### Results for point defects in crystals that contain yttrium: defect formation energy and maximum gap near the Fermi level

The following table holds 7 point defects in crystals that contain yttrium together with their defect formation energy and maximum gap near the Fermi level, all calculated by me with PBEsol in Quantum ESPRESSO 7.5.

```
crystal    crystal structure                                                                      defect  defect formation energy (eV)  max. gap near the Fermi level (eV)
YSc2In2N5               R-3m                                  N vacancy (next to 6 Sc), cell of 29 atoms                          4.03                                0.84
YSc2InN4                P2/m                                          Sc-on-Y antisite, cell of 32 atoms                         -0.39                                0.73
La4Y2O9                 C2/m                                   O vacancy (site 5 of 5), cell of 29 atoms                          5.96                                2.71
LaYH6O6                  P-6                                   H vacancy (site 2 of 2), cell of 27 atoms                          2.92                                3.62
LaYO3                   P3m1  Y-on-La antisite, +2% biaxial strain in the (0001) plane, cell of 30 atoms                         -0.28                                3.86
YSc4N5                  R-3m                                   N vacancy (site 3 of 3), cell of 29 atoms                          3.23                                0.46
Y2Sc2InN5                 Cm                                   Y vacancy (site 2 of 2), cell of 29 atoms                          8.98                                1.45
```

The maximum gap near the Fermi level ranges from 0.46 eV for the N vacancy in YSc4N5 up to 3.86 eV for the Y-on-La antisite in LaYO3. In this table I find no clear relation between the maximum gap near the Fermi level and the defect formation energy. All defects here are neutral. Their energies refer to atoms exchanged with the pure elements.